Listed below are 9 crystals of the CsCl type with their lattice parameter a, density of states near the Fermi level, Fermi velocity and product of resistivity and mean free path, as obtained from vdW-DF-cx calculations in VASP 6.6.1.

| crystal | a (Å) | DOS within 0.2 eV of the Fermi level (states/eV per atom) | mean Fermi velocity (×10⁵ m/s) | resistivity × mean free path (×10⁻¹⁶ Ω m²) |
|---|---|---|---|---|
| TiMo | 3.13 | 1.697 | 4.206 | 3.7 |
| AlRu | 2.98 | 0.780 | 5.644 | 5.6 |
| GaRu | 2.99 | 0.874 | 4.897 | 5.7 |
| NbMo | 3.21 | 0.585 | 8.478 | 6.3 |
| TaMo | 3.20 | 0.594 | 7.969 | 6.7 |
| AlNi | 2.87 | 0.410 | 7.097 | 7.3 |
| MgAu | 3.27 | 0.273 | 13.057 | 8.8 |
| AlRh | 2.98 | 0.265 | 5.175 | 17.1 |
| AlCo | 2.83 | 0.409 | 3.184 | 17.2 |

TiMo has the smallest product of resistivity and mean free path in the table, at 3.7 ×10⁻¹⁶ Ω m². The largest product of resistivity and mean free path, 17.2 ×10⁻¹⁶ Ω m², is found for AlCo. Crystals with a higher density of states near the Fermi level tend to have a smaller product of resistivity and mean free path. An exception is GaRu: its density of states near the Fermi level is higher than that of AlRu (0.874 states/eV per atom against 0.780 states/eV per atom), but its product of resistivity and mean free path is larger (5.7 ×10⁻¹⁶ Ω m² against 5.6 ×10⁻¹⁶ Ω m²). Mean product of resistivity and mean free path: 11.8 ×10⁻¹⁶ Ω m² for the 4 crystals that contain aluminium, 6.2 ×10⁻¹⁶ Ω m² for the rest. AlNi and AlCo have nearly the same density of states near the Fermi level (0.410 states/eV per atom and 0.409 states/eV per atom), but their product of resistivity and mean free path differs clearly: 7.3 ×10⁻¹⁶ Ω m² and 17.2 ×10⁻¹⁶ Ω m².